# Results for crystals of two elements: effective electron mass, band gap and effective hole mass

For 15 crystals of two elements, the table gives the effective electron mass, band gap and effective hole mass. These are calculated values, obtained with rSCAN in Quantum ESPRESSO. We took the structures as relaxed with r2SCAN and did not relax them again. Note that the mean atomic mass comes from the formula alone, not from the calculations.

<table>
<tr><th>crystal</th><th>electron mass (mₑ)</th><th>mean atomic mass (u)</th><th>band gap (eV)</th><th>hole mass (mₑ)</th></tr>
<tr><td>SrS2 (I4/mmm)</td><td>1.0</td><td>51</td><td>1.83</td><td>0.90</td></tr>
<tr><td>SrO (rock salt)</td><td>0.5</td><td>52</td><td>3.81</td><td>0.88</td></tr>
<tr><td>Si3N4 (P6_3/m)</td><td>0.5</td><td>20</td><td>5.01</td><td>1.02</td></tr>
<tr><td>LiCl (rock salt)</td><td>0.5</td><td>21</td><td>7.11</td><td>1.15</td></tr>
<tr><td>NaCl (rock salt)</td><td>0.4</td><td>29</td><td>5.87</td><td>1.31</td></tr>
<tr><td>KBr (rock salt)</td><td>0.4</td><td>60</td><td>4.87</td><td>1.37</td></tr>
<tr><td>Li3N (P6_3/mmc)</td><td>0.4</td><td>9</td><td>1.76</td><td>1.17</td></tr>
<tr><td>SiC (wurtzite)</td><td>0.4</td><td>20</td><td>2.69</td><td>0.69</td></tr>
<tr><td>NaBr (rock salt)</td><td>0.3</td><td>51</td><td>4.84</td><td>1.01</td></tr>
<tr><td>Li3P (P6_3/mmc)</td><td>0.3</td><td>13</td><td>1.04</td><td>0.66</td></tr>
<tr><td>AgCl (rock salt)</td><td>0.3</td><td>72</td><td>1.39</td><td>0.72</td></tr>
<tr><td>MgS (wurtzite)</td><td>0.3</td><td>28</td><td>4.04</td><td>0.70</td></tr>
<tr><td>AgI (zinc blende)</td><td>0.2</td><td>117</td><td>1.73</td><td>0.47</td></tr>
<tr><td>ZnS (wurtzite)</td><td>0.2</td><td>49</td><td>2.71</td><td>0.47</td></tr>
<tr><td>CuI (zinc blende)</td><td>0.2</td><td>95</td><td>1.66</td><td>0.51</td></tr>
</table>

There is a tendency for the effective hole mass and the effective electron mass to rise together, so a larger effective hole mass usually comes with a larger effective electron mass. The trend does not hold for KBr and SrS2. With 1.37 mₑ against 0.90 mₑ, KBr has the larger effective hole mass, and still its effective electron mass, at 0.4 mₑ, is smaller than that of SrS2, at 1.0 mₑ.